### A computational survey of densities of states near the Fermi level in crystals of space group P2/m

Calculated values of the densities of states near the Fermi level are presented for 9 crystals of space group P2/m. The calculations were carried out with VASP 6.6.1 at the revTPSS level. The crystal structures had previously been relaxed with PBE. The mean atomic mass requires no calculation, as it is fixed by the chemical formula.

| crystal | mean atomic mass (u) | DOS within 0.2 eV of the Fermi level (states/eV per atom) |
|---|---|---|
| TlAgB4C4 | 40 | 0.24 |
| Cu5Pt3 | 113 | 0.54 |
| Al3Cu5 | 50 | 0.23 |
| Al5Co | 32 | 0.37 |
| ZnGaHgBi2 | 151 | 0.44 |
| ScTaMo2 | 104 | 0.94 |
| InAgB4C4 | 31 | 0.13 |
| FeCoNi | 58 | 0.75 |
| Fe2NiPt3 | 126 | 0.89 |

In broad terms, the mean atomic mass tends to be higher where the density of states near the Fermi level is higher. ScTaMo2 and ZnGaHgBi2 run counter to this tendency. The density of states near the Fermi level of ScTaMo2 (0.94 states/eV per atom) exceeds that of ZnGaHgBi2 (0.44 states/eV per atom), whereas the mean atomic mass of ScTaMo2 (104 u) is lower than that of ZnGaHgBi2 (151 u). The density of states near the Fermi level is highest for ScTaMo2, at 0.94 states/eV per atom, and lowest for InAgB4C4, at 0.13 states/eV per atom.